**The minimum direct gap, electron affinity and ionisation energy of films with (001) faces from calculation**

Gathered in the table are 7 films with (001) faces, together with their minimum direct gap, electron affinity and ionisation energy as calculated with VASP using rSCAN. The geometries entering these calculations stem from an earlier relaxation with PBEsol.

```json
[
  {"crystal": "LiF(001)", "crystal structure": "rock salt", "film": "4.0 Å", "minimum direct gap (eV)": 7.8, "electron affinity (eV)": 0.5, "ionisation energy (eV)": 8.2},
  {"crystal": "Sb3N5(001)", "crystal structure": "Cmcm", "film": "15.6 Å", "minimum direct gap (eV)": 0.5, "electron affinity (eV)": 5.6, "ionisation energy (eV)": 6.0},
  {"crystal": "TaNO(001)", "crystal structure": "P2_1/c", "film": "10.2 Å", "minimum direct gap (eV)": 2.1, "electron affinity (eV)": 5.1, "ionisation energy (eV)": 7.2},
  {"crystal": "Li2PtF6(001)", "crystal structure": "P4_2/mnm", "film": "9.2 Å", "minimum direct gap (eV)": 2.9, "electron affinity (eV)": 4.6, "ionisation energy (eV)": 7.5},
  {"crystal": "SrCa2O3(001)", "crystal structure": "–", "film": "14 Å, Sr at the surface", "minimum direct gap (eV)": 2.3, "electron affinity (eV)": 0.8, "ionisation energy (eV)": 3.1},
  {"crystal": "Sc2SnO5(001)", "crystal structure": "–", "film": "10 Å, O at the surface", "minimum direct gap (eV)": 4.1, "electron affinity (eV)": 1.8, "ionisation energy (eV)": 5.7},
  {"crystal": "SnTe(001)", "crystal structure": "rock salt", "film": "6.3 Å", "minimum direct gap (eV)": 0.7, "electron affinity (eV)": 3.2, "ionisation energy (eV)": 3.9}
]
```

At one end of the range of minimum direct gaps stands LiF(001) with 7.8 eV, at the other Sb3N5(001) with 0.5 eV. On the whole, the minimum direct gap and the electron affinity move in opposite directions: where the minimum direct gap is larger, the electron affinity is usually smaller. One departure from the trend concerns TaNO(001) and SnTe(001). Although the minimum direct gap of TaNO(001) is larger, at 2.1 eV compared with 0.7 eV, its electron affinity is larger, 5.1 eV against 3.2 eV.